## Results for crystals of two elements: formation energies

For 11 crystals of two elements, the table gives the formation energies as we calculate them with RPA@r2SCAN, using VASP 6.6.1. The crystal structures come from an earlier relaxation with HSE06. We take the mean atomic mass from the formula, not from the calculations.

| crystal | structure | mean atomic mass (u) | formation energy (eV/atom) |
|---|---|---|---|
| SnO2 | Fd-3m | 50.2 | -1.66 |
| NaN3 | R-3m | 16.3 | 0.02 |
| SnO2 | fluorite | 50.2 | -1.66 |
| SiO2 | C2/m | 20.0 | -2.89 |
| SnO2 | rutile | 50.2 | -1.93 |
| AlN | P4_2/mnm | 20.5 | -1.58 |
| SiO2 | fluorite | 20.0 | -1.76 |
| GaN | P4_2/mnm | 41.9 | -0.57 |
| SiO2 | I4_1/amd | 20.0 | -2.87 |
| CdBr2 | fluorite | 90.7 | -0.82 |
| ZrO2 | rutile | 41.1 | -3.63 |

No clear tendency connects formation energy and mean atomic mass in the table. Of all entries, NaN3 shows the highest formation energy (0.02 eV/atom) and ZrO2 the lowest formation energy (-3.63 eV/atom). We split the table into the 7 crystals that contain oxygen and the others. The mean formation energy is -2.34 eV/atom for the first group and -0.74 eV/atom for the second.